Results for crystals of space group P31m: linear thermal expansion coefficient at 300 K, lattice parameter c and shear modulus

The table below lists the linear thermal expansion coefficient at 300 K, lattice parameter c and shear modulus of 6 crystals of space group P31m. All values were calculated with PET-OMAD-S in UPET.

```
crystal  linear thermal expansion at 300 K (×10⁻⁶/K)   c (Å)  shear modulus (GPa)
Al6As5N                                         4.62  6.2957                 41.5
Al6P5N                                          3.54  6.0969                 42.6
Al6AsN5                                         3.73  5.1968                 88.5
Al6PN5                                          4.08  5.1627                 92.2
Al5BN6                                          3.13  4.8372                135.2
AlB5N6                                          2.07  4.2972                267.5
```

Crystals with a larger linear thermal expansion coefficient at 300 K tend to have a larger lattice parameter c as well. The tendency does not hold for Al6PN5 compared with Al6P5N. With 4.08 ×10⁻⁶/K its linear thermal expansion coefficient at 300 K is larger than the 3.54 ×10⁻⁶/K of Al6P5N, while its lattice parameter c of 5.1627 Å is smaller than 6.0969 Å. No crystal here exceeds Al6As5N in linear thermal expansion coefficient at 300 K, which reaches 4.62 ×10⁻⁶/K, and none falls below AlB5N6, which comes to 2.07 ×10⁻⁶/K.